For a first look at crystals that contain magnesium, the table shows the density of states near the Fermi level and Fermi velocity of 8 of them, as calculated with HSE06 in the unnamed plane-wave code. Before these calculations, the crystal structures had been relaxed with a different method, r2SCAN. The mean atomic mass only depends on which atoms are in the formula, so it is not part of the calculated results.

| crystal | structure | DOS within 0.2 eV of the Fermi level (states/eV per atom) | mean Fermi velocity (×10⁵ m/s) | mean atomic mass (u) |
|---|---|---|---|---|
| SrMg3 | Fm-3m | 0.51 | 6.861 | 40.13 |
| CaMg3 | Fm-3m | 0.47 | 8.121 | 28.25 |
| YMg3 | Fm-3m | 0.41 | 7.191 | 40.46 |
| LaMg3 | Fm-3m | 0.40 | 6.956 | 52.96 |
| MgAgSn | half-Heusler | 0.31 | 11.444 | 83.63 |
| MgAuSn | half-Heusler | 0.30 | 11.607 | 113.33 |
| MgZn2Cu | P4/mmm | 0.21 | 11.723 | 54.65 |
| MgB2 | P6/mmm | 0.20 | 9.298 | 15.31 |

The density of states near the Fermi level and the Fermi velocity tend to move in opposite directions: where the density of states near the Fermi level is higher, the Fermi velocity is mostly lower. Here is one case that does not fit: the density of states near the Fermi level is 0.47 states/eV per atom for CaMg3 and 0.40 states/eV per atom for LaMg3, while the Fermi velocity is 8.121 ×10⁵ m/s for CaMg3 and 6.956 ×10⁵ m/s for LaMg3, so CaMg3 has the higher Fermi velocity of the two. The highest Fermi velocity belongs to MgZn2Cu (11.723 ×10⁵ m/s), and the lowest to SrMg3 (6.861 ×10⁵ m/s).